For 17 crystals that contain sodium, we calculated the minimum direct gaps with LDA as implemented in Quantum ESPRESSO. The calculations used structures that had previously been relaxed with r2SCAN. Unlike the other columns, the mean atomic mass was not calculated but taken from the formula.

| crystal | minimum direct gap (eV) | mean atomic mass (u) |
|---|---|---|
| NaNO2 (Imm2) | 2.5 | 17.25 |
| BaNaHfNbO6 (F-43m) | 2.4 | 52.77 |
| NaInS2 (I-42d) | 1.8 | 50.48 |
| NaMoO3F (P2_1/m) | 3.2 | 30.99 |
| Na2GeS3 (Cmc2_1) | 2.3 | 35.80 |
| NaIrS2 (P-3m1) | 1.1 | 69.83 |
| Na3In2CoO6 (C2/m) | 1.2 | 37.79 |
| Na2PtH6 (Fm-3m) | 4.1 | 27.46 |
| Na2PHO4 (P2_1) | 4.9 | 17.74 |
| NaLiTa2O6 (Cmmm) | 2.8 | 48.78 |
| NaCNO (R3m) | 4.4 | 16.25 |
| NaSbO2 (C2/c) | 1.4 | 44.19 |
| NaTaO3 (Fd-3m) | 2.9 | 50.39 |
| Na3Sb (P6_3/mmc) | 0.3 | 47.68 |
| NaNO3 (R-3c) | 3.3 | 17.00 |
| NaGeI3 (R3m) | 1.1 | 95.26 |
| NaBF4 (Cmcm) | 8.2 | 18.30 |

NaBF4 shows the largest minimum direct gap, 8.2 eV. At the other end, Na3Sb has the smallest minimum direct gap, 0.3 eV. A higher mean atomic mass generally goes with a smaller minimum direct gap, although not in every case. The tendency does not hold for BaNaHfNbO6 and Na3In2CoO6. Although BaNaHfNbO6 has a higher mean atomic mass, 52.77 u compared with 37.79 u, its minimum direct gap of 2.4 eV is larger than the 1.2 eV of Na3In2CoO6. A further exception is found for NaTaO3 relative to Na2GeS3. Its mean atomic mass of 50.39 u is higher than the value of 35.80 u for Na2GeS3. Its minimum direct gap, however, is larger, at 2.9 eV compared with 2.3 eV.